### Table of maximum gap near the Fermi level, distance to the site's neighbours and change in volume per atom for point defects in crystals that contain aluminium

The table holds calculated maximum gap near the Fermi level, distance to the site's neighbours and change in volume per atom. It covers 11 point defects in crystals that contain aluminium. The calculations used r2SCAN in VASP 6.6.1.

| crystal | crystal structure | defect | max. gap near the Fermi level (eV) | mean distance to neighbours (Å) | change in volume (%) |
|---|---|---|---|---|---|
| AlAs | zinc blende | C-doped, cell of 32 atoms | 1.616 | 1.999 | -4.002 |
| InAlSb2 | P3m1 | 25% Zn | 0.783 | 2.641 | -3.250 |
| Al4GaInAs6 | C222 | S-doped, cell of 24 atoms | 1.373 | 2.465 | -0.604 |
| AlGaIn2As4 | P3m1 | Zn-doped, cell of 32 atoms | 0.411 | 2.485 | -0.374 |
| Al4BAs5 | R3m | Zn-doped, cell of 30 atoms | 0.372 | 2.419 | -0.325 |
| AlGaAsP | P3m1 | Si-doped, cell of 32 atoms | 1.139 | 2.355 | -0.282 |
| Al2Ga3N5 | I-4m2 | 10% Zn | 2.789 | 2.014 | 0.585 |
| AlBiO3 | R3c | Ge-doped, cell of 40 atoms | 3.188 | 1.904 | 0.586 |
| AlGa5As6 | Pm | Hg-doped, cell of 24 atoms | 0.630 | 2.588 | 1.654 |
| Sc2AlInN4 | Pmm2 | Sn-doped, cell of 32 atoms | 1.657 | 2.243 | 1.999 |
| Al2BAs3 | P3m1 | Si-doped, cell of 36 atoms | 0.239 | 2.530 | 2.291 |

Si-doped Al2BAs3 has the largest change in volume per atom in the table, 2.291 %. C-doped AlAs has the smallest change in volume per atom, -4.002 %. No consistent relation between the maximum gap near the Fermi level and the change in volume per atom appears in this set.